Here 8 crystals of space group P3m1 are listed with band gaps. These values were calculated in VASP 6.6.1 with PBE. The mean atomic mass is not a calculated result. It follows from the formula.

| crystal | mean atomic mass (u) | band gap (eV) |
|---|---|---|
| KH5 | 7.36 | 1.06 |
| Al8H | 24.10 | 0.00 |
| Sc2B3 | 24.47 | 0.00 |
| Si | 28.09 | 0.24 |
| MnF2 | 30.98 | 3.02 |
| AlGa3N2 | 44.03 | 0.00 |
| Zn9BeCd2S12 | 50.29 | 1.92 |
| BaGaSnH | 81.69 | 0.07 |

Across this table, knowing the mean atomic mass of a crystal says little about its band gap. Measured band gaps are usually larger than those from PBE.